# Calculated density, effective electron mass and volume per atom of crystals that contain oxygen

The data cover 19 crystals that contain oxygen. Their density, effective electron mass and volume per atom were computed in SIESTA at the LDA+U level.

| crystal | structure | density (g/cm³) | electron mass (mₑ) | volume per atom (Å³) |
|---|---|---|---|---|
| SiGeSn2O8 | Cmm2 | 6.285 | 0.22 | 10.26 |
| HfTiPb2O6 | I4/m | 9.679 | 0.27 | 12.64 |
| ZrTiPb2O6 | I4/m | 8.427 | 0.28 | 12.80 |
| TiGeSn2O8 | Cmm2 | 6.108 | 0.30 | 11.01 |
| CaHfPb2O6 | P4mm | 8.464 | 0.30 | 14.30 |
| HfGeO4 | Cmmm | 8.066 | 0.33 | 10.81 |
| HfMn2SnO6 | R3 | 7.183 | 0.35 | 11.63 |
| TiSn2Pb3O9 | Pm | 8.834 | 0.37 | 13.17 |
| Si3SnO8 | Immm | 5.204 | 0.38 | 8.80 |
| Ca2TiPbO6 | I4/m | 5.832 | 0.41 | 12.28 |
| SnSiO4 | P6_3mc | 2.606 | 0.53 | 22.39 |
| Sr2TiSnO6 | I4/m | 5.878 | 0.54 | 12.37 |
| Si2CO2 | I-4m2 | 3.271 | 0.56 | 10.17 |
| Li8GeSnO8 | Amm2 | 3.523 | 0.59 | 9.82 |
| SiGeO4 | P6_3mc | 2.417 | 0.62 | 18.86 |
| TaSbO5 | I4mm | 4.955 | 0.85 | 18.32 |
| Ca2NiPtO6 | P-3m1 | 6.157 | 1.07 | 11.60 |
| Sr2NiPtO6 | P-3m1 | 7.006 | 1.19 | 12.44 |
| TiSiO4 | P6_3mc | 1.884 | 3.07 | 20.55 |

The density mostly falls as the effective electron mass rises. Crystals with a larger effective electron mass usually show a lower density. Sr2NiPtO6 and SnSiO4 form an exception. The effective electron mass of Sr2NiPtO6 is 1.19 mₑ, against 0.53 mₑ for SnSiO4. The density of Sr2NiPtO6 is 7.006 g/cm³, which is higher than the 2.606 g/cm³ of SnSiO4. The largest value of the effective electron mass is 3.07 mₑ, for TiSiO4. The smallest is 0.22 mₑ, for SiGeSn2O8. Whether all of these crystals can be produced is not settled by these calculations. Some are known only as computed structures.